For 16 crystals that contain antimony, the table gives the mean nearest-neighbour distance and density as we calculate them with PBE+D3, using CP2K. The mean atomic mass does not come from the calculations: it follows from the formula.

| crystal | structure | mean nearest-neighbour distance (Å) | density (g/cm³) | mean atomic mass (u) |
|---|---|---|---|---|
| LiSbTe2 | R-3m | 3.0194 | 5.655 | 95.97 |
| Al4Sb2AsP | Pm | 2.4853 | 3.710 | 57.17 |
| SrBiSbO6 | P312 | 2.1260 | 5.895 | 57.15 |
| Ga3Sb2As | P3m1 | 2.5809 | 5.279 | 87.94 |
| InSb3Te6 | Cm | 3.0332 | 6.351 | 124.57 |
| Al2Ga2Sb2AsP | Pm | 2.4826 | 4.384 | 67.85 |
| Ga4SbAs2P | Cm | 2.4472 | 5.010 | 72.68 |
| GaIn3SbAs3 | Pmm2 | 2.6361 | 5.415 | 95.09 |
| Bi2Sb2Se3S3 | Cm | 2.8020 | 6.178 | 99.46 |
| AlGa2InBiSbAs2 | Pm | 2.5647 | 5.538 | 95.23 |
| Ga6Sb5N | Cm | 2.4411 | 5.519 | 86.76 |
| Ga4SbAs5 | Cm | 2.5027 | 5.295 | 77.53 |
| GaIn2Sb3 | C222_1 | 2.7490 | 5.456 | 110.77 |
| BiSb3Te6 | Cm | 3.0703 | 6.660 | 133.99 |
| GaIn2Sb3 | C222 | 2.7554 | 5.447 | 110.77 |
| Sb4S3O3 | C2 | 2.2190 | 4.654 | 63.12 |

Al4Sb2AsP gives the lowest density we find in this table, 3.710 g/cm³, while BiSb3Te6 gives the highest density, 6.660 g/cm³. Crystals with a higher density mostly have a higher mean atomic mass as well. The tendency does not hold for SrBiSbO6 and Ga3Sb2As. Although SrBiSbO6 has the higher density of the two, 5.895 g/cm³ against 5.279 g/cm³, its mean atomic mass of 57.15 u is lower than the 87.94 u of Ga3Sb2As. The volume per atom of Ga3Sb2As is 27.663 Å³, while that of SrBiSbO6 is 16.099 Å³. This difference outweighs the heavier atoms of Ga3Sb2As and makes it the less dense crystal. Among the crystals that contain phosphorus, 3 in all, the mean density is 4.368 g/cm³. For the rest it is 5.642 g/cm³.